Computed band gap and elastic constant C12 in crystals that contain oxygen

This table summarizes calculated values of band gap and elastic constant C12 for 6 crystals that contain oxygen. Each value comes from PBE, as implemented in VASP 6.6.1.

| crystal | structure | band gap (eV) | C12 (GPa) |
|---|---|---|---|
| HfSiO4 | F-43m | 4.780 | 99.0 |
| HfO2 | fluorite | 3.798 | 96.2 |
| TaCd2BiO6 | R-3 | 1.996 | 120.9 |
| NaLaTi2O6 | P4/mmm | 1.935 | 87.5 |
| Ba2ZrNbO6 | P4/mmm | 0.000 | 84.5 |
| CaSb2O6 | Fm-3m | 0.000 | 56.9 |

On the whole, the elastic constant C12 is higher where the band gap is larger, although the trend is not strict. Among the departures from this tendency is HfSiO4. Its band gap of 4.780 eV exceeds the 1.996 eV of TaCd2BiO6, whereas its elastic constant C12 (99.0 GPa) is lower than the 120.9 GPa found for TaCd2BiO6.